## Volume per atom and formation energy for a set of crystals that contain aluminium

Calculated values of volume per atom and formation energy are reported here for 15 crystals that contain aluminium. All calculations used PET-OMAD-S+D3(BJ) as implemented in UPET 0.3.1.

```
crystal,structure,volume per atom (Å³),formation energy (eV/atom)
InAlSb2,Pmc2_1,30.58,0.00
Al5InSb6,P3m1,28.98,-0.02
Al4Sb3As,P-43m,26.62,-0.10
Al3InSb2As2,Fmm2,26.26,-0.14
AlIn2As3,C222_1,25.48,-0.20
Al4In3As4P3,R3m,23.28,-0.26
Al5SbAs2P2,I-4m2,22.34,-0.33
AlB3Sb4,P-43m,19.98,0.42
AlGa2BP4,P-42m,17.30,-0.30
Al2CS,R3m,14.93,-0.48
AlGa3B4P4N4,P-6m2,13.96,-0.17
Sc5AlN6,P-6m2,12.37,-1.89
AlGa5N6,P3m1,11.04,-0.83
Al5BN6,R32,9.29,-1.32
AlB5N6,P-62m,9.22,-1.16
```

Of all entries, InAlSb2 shows the largest volume per atom (30.58 Å³) and AlB5N6 the smallest (9.22 Å³). A larger volume per atom mostly goes with a higher formation energy in this table.

The tendency does not hold for Al3InSb2As2 compared with AlB3Sb4. With volume per atom values of 26.26 Å³ and 19.98 Å³, their formation energies are −0.14 eV/atom and 0.42 eV/atom, so the formation energy of Al3InSb2As2 is lower. Likewise, Al5SbAs2P2 has a larger volume per atom than AlGa3B4P4N4 (22.34 Å³ against 13.96 Å³) and yet a formation energy that is lower (−0.33 eV/atom against −0.17 eV/atom). The 5 crystals that contain nitrogen have a mean volume per atom of 11.18 Å³. For the others the mean is 23.57 Å³.